Here we collect 10 crystals that contain selenium. For each one the table gives the mean nearest-neighbour distance and maximum zone-centre phonon frequency without LO shift, calculated with PBE+D4 using CP2K 2026.2.

<table>
<tr><th>crystal</th><th>mean nearest-neighbour distance (Å)</th><th>max. phonon at Γ, no LO shift (cm⁻¹)</th></tr>
<tr><td>Sb2Te2Se (R-3m)</td><td>3.0007</td><td>181</td></tr>
<tr><td>Sb2TeSe2 (R-3m)</td><td>2.8979</td><td>193</td></tr>
<tr><td>Te5Se (C2)</td><td>2.8420</td><td>147</td></tr>
<tr><td>InSe (P6_3/mmc)</td><td>2.6688</td><td>226</td></tr>
<tr><td>InSe (R3m)</td><td>2.6668</td><td>224</td></tr>
<tr><td>In2SeS (P-3m1)</td><td>2.6033</td><td>278</td></tr>
<tr><td>GaInSe2 (P6_3mc)</td><td>2.5757</td><td>250</td></tr>
<tr><td>Cd2SeS (P3m1)</td><td>2.5694</td><td>262</td></tr>
<tr><td>InCuSe2 (I-42d)</td><td>2.4665</td><td>220</td></tr>
<tr><td>CuSe (P4_2/mmc)</td><td>2.4096</td><td>254</td></tr>
</table>

Among these crystals, In2SeS has the highest maximum zone-centre phonon frequency without LO shift (278 cm⁻¹) and Te5Se the lowest (147 cm⁻¹). On the whole, a larger mean nearest-neighbour distance goes with a lower maximum zone-centre phonon frequency without LO shift in this table. Expect some exceptions. The tendency does not hold for In2SeS and InCuSe2. The mean nearest-neighbour distance of In2SeS is 2.6033 Å and that of InCuSe2 is 2.4665 Å, but the maximum zone-centre phonon frequency without LO shift of In2SeS (278 cm⁻¹) is higher than that of InCuSe2 (220 cm⁻¹). The 3 crystals that contain tellurium have a mean maximum zone-centre phonon frequency without LO shift of 174 cm⁻¹. For the others the mean is 245 cm⁻¹.